## Table: maximum gap near the Fermi level and maximum atomic spin moment for point defects in crystals that contain oxygen

Runs with optPBE-vdW in VASP give the maximum gap near the Fermi level and maximum atomic spin moment of 6 point defects in crystals that contain oxygen shown below. A prior relaxation with r2SCAN supplies the structures used here.

| crystal | crystal structure | defect | max. gap near the Fermi level (eV) | max. spin moment of an atom (μB) |
|---|---|---|---|---|
| CuMoO4 | P-1 | F-doped, cell of 24 atoms | 0.544 | 0.520 |
| Ba2TiPbO6 | Fm-3m | N-doped, cell of 30 atoms | 0.624 | 0.541 |
| SrRuP2O8 | C2/m | As-doped, cell of 36 atoms | 1.127 | 1.404 |
| Ba3MgTaNbO9 | P3m1 | Nb interstitial, cell of 31 atoms | 1.533 | 1.606 |
| Sr3V2O8 | R-3m | Sc-doped, cell of 52 atoms | 3.432 | 0.131 |
| SiO2 | I-42d | 25% Li | 3.712 | 0.589 |

Of all entries, SiO2 with 25% Li has the largest maximum gap near the Fermi level, 3.712 eV, and F-doped CuMoO4 the smallest, 0.544 eV. Sorted by maximum atomic spin moment, the crystals show no clear pattern in maximum gap near the Fermi level.